For 12 crystals that contain lanthanum, the table gives the mean nearest-neighbour distance, density of states near the Fermi level and density as calculated with PBE in SIESTA. With PBE, volumes usually come out slightly too large and densities slightly too low. Calculations of this kind do not establish that each of these crystals can be prepared, and some are purely hypothetical.

```
crystal       structure  mean nearest-neighbour distance (Å)  DOS within 0.2 eV of the Fermi level (states/eV per atom)  density (g/cm³)
LaY2              P-6m2                                 3.59                                                      1.890            5.109
Ba3La2Bi3         P-4m2                                 3.51                                                      1.178            6.630
Ca3La3CdPb         R-3m                                 3.56                                                      1.134            5.354
CaLa2HfZn4         R-3m                                 3.03                                                      0.969            6.681
LaFePtGe2         I-4m2                                 2.68                                                      0.926            9.166
LaInPt            P-62m                                 2.98                                                      0.717           10.149
LaMg2Ge2          P-3m1                                 2.84                                                      0.545            4.318
La2AgAu4Pb         R-3m                                 3.05                                                      0.389           12.216
La2Ga3Ir2Sb3         Cm                                 2.67                                                      0.360            8.691
La2NiSi6           Amm2                                 2.53                                                      0.356            4.711
LaGa3Te4           I422                                 2.98                                                      0.332            6.195
LaTaCd2N4         I-4m2                                 2.23                                                      0.060            8.598
```

As a tendency, a larger mean nearest-neighbour distance is found together with a higher density of states near the Fermi level. Against this tendency, LaFePtGe2 has a higher density of states near the Fermi level than La2AgAu4Pb (0.926 states/eV per atom and 0.389 states/eV per atom) and still a smaller mean nearest-neighbour distance (2.68 Å and 3.05 Å). The same holds for La2Ga3Ir2Sb3 and LaGa3Te4: although the density of states near the Fermi level of La2Ga3Ir2Sb3 (0.360 states/eV per atom) is higher than that of LaGa3Te4 (0.332 states/eV per atom), the mean nearest-neighbour distance of La2Ga3Ir2Sb3 (2.67 Å) is smaller than that of LaGa3Te4 (2.98 Å). Among these crystals, LaY2 has the largest mean nearest-neighbour distance, at 3.59 Å, and LaTaCd2N4 the smallest mean nearest-neighbour distance, at 2.23 Å.